### Results for crystals that contain sodium: volume per atom, elastic constant C12, minimum optical phonon frequency and elastic constant C44

For 8 crystals that contain sodium, the volume per atom, elastic constant C12, minimum optical phonon frequency and elastic constant C44 were calculated with SevenNet-l3i5+D3(BJ) using SevenNet. The results are collected in the following table.

| crystal | structure | volume per atom (Å³) | C12 (GPa) | min. optical phonon at Γ (cm⁻¹) | C44 (GPa) |
|---|---|---|---|---|---|
| Na2NbBiO6 | R3 | 12.7 | 84.02 | 63 | 51 |
| BaNaHfNbO6 | F-43m | 13.7 | 83.08 | -51 | 77 |
| RbNaTa2O6 | P4/mmm | 12.9 | 80.24 | -54 | 69 |
| NaLiNbSbO6 | R3 | 11.3 | 72.65 | 110 | 90 |
| Na2InH4O4F | P4/nmm | 12.4 | 31.94 | -32 | 17 |
| Na2Sr2CS | P-6 | 21.1 | 31.07 | 77 | 29 |
| Na3AsSe3 | R3c | 23.9 | 22.91 | 53 | 11 |
| NaN3 | R-3m | 14.5 | 16.28 | 146 | 3 |

Crystals with a higher elastic constant C44 tend to have a higher elastic constant C12 as well, although the relation is not strict. Not every pair follows the trend, however. NaLiNbSbO6 has a higher elastic constant C44 than Na2NbBiO6, with 90 GPa compared with 51 GPa, but its elastic constant C12 of 72.65 GPa is lower than the 84.02 GPa of Na2NbBiO6. The 5 crystals that contain oxygen have a mean elastic constant C12 of 70.39 GPa, compared with 23.42 GPa for the remaining ones.

Negative entries in the phonon frequency table represent imaginary frequencies. Their presence means the structure is not stable in the form considered.